## Computed elastic constant C33 and elastic constant C13 for crystals that contain antimony

Listed here are elastic constant C33 and elastic constant C13 for 7 crystals that contain antimony. The values were obtained from calculations with MACE-MPA-0 in MACE. The mean atomic mass was obtained from the formula, not from the calculations.

| crystal | structure | C33 (GPa) | C13 (GPa) | mean atomic mass (u) |
|---|---|---|---|---|
| GaIn2SbN4 | P3m1 | 210 | 83 | 59.6 |
| PdSb | NiAs type | 156 | 71 | 114.1 |
| In2Au4Pd3Sb3 | P3m1 | 92 | 68 | 141.8 |
| In2AuSb3 | P-3m1 | 55 | 37 | 132.0 |
| Al3Ga4InSb8 | P3m1 | 96 | 27 | 90.5 |
| HfCdSb2 | P3m1 | 72 | 19 | 133.6 |
| Cs5AuSb2 | R-3m | 35 | 6 | 138.1 |

Crystals with a higher elastic constant C33 mostly have a higher elastic constant C13 as well. One exception is given by Al3Ga4InSb8 and In2Au4Pd3Sb3, with values of elastic constant C33 of 96 GPa and 92 GPa and values of elastic constant C13 of 27 GPa and 68 GPa. Here the crystal with the higher elastic constant C33, Al3Ga4InSb8, has the lower elastic constant C13.